### Calculated lattice parameter a, effective electron mass and density for crystals with the cubic perovskite structure

The lattice parameter a, effective electron mass and density of 9 crystals with the cubic perovskite structure were calculated with LDA in CP2K and are gathered in the table that follows. Mean atomic masses are listed for reference. They follow from the formulas rather than from the calculations.

| crystal | a (Å) | electron mass (mₑ) | density (g/cm³) | mean atomic mass (u) |
|---|---|---|---|---|
| RbPbBr3 | 5.7477 | 0.175 | 4.656 | 106.48 |
| YAlO3 | 3.6327 | 0.424 | 5.677 | 32.78 |
| RbCaBr3 | 5.5307 | 0.334 | 3.585 | 73.05 |
| RbMgF3 | 4.0111 | 0.436 | 4.291 | 33.35 |
| ScAlO3 | 3.5616 | 0.555 | 4.408 | 23.99 |
| LaAlO3 | 3.7447 | 0.415 | 6.763 | 42.78 |
| KMgF3 | 3.9374 | 0.492 | 3.275 | 24.08 |
| RbCdBr3 | 5.4017 | 0.135 | 4.610 | 87.52 |
| RbNiF3 | 3.9553 | 2.374 | 5.398 | 40.23 |

Sorting the table by mean atomic mass shows the lattice parameter a changing in the same direction in most cases, if not in all. Compare LaAlO3 with RbMgF3. The former has the higher mean atomic mass, 42.78 u against 33.35 u, but its lattice parameter a is smaller, 3.7447 Å against 4.0111 Å.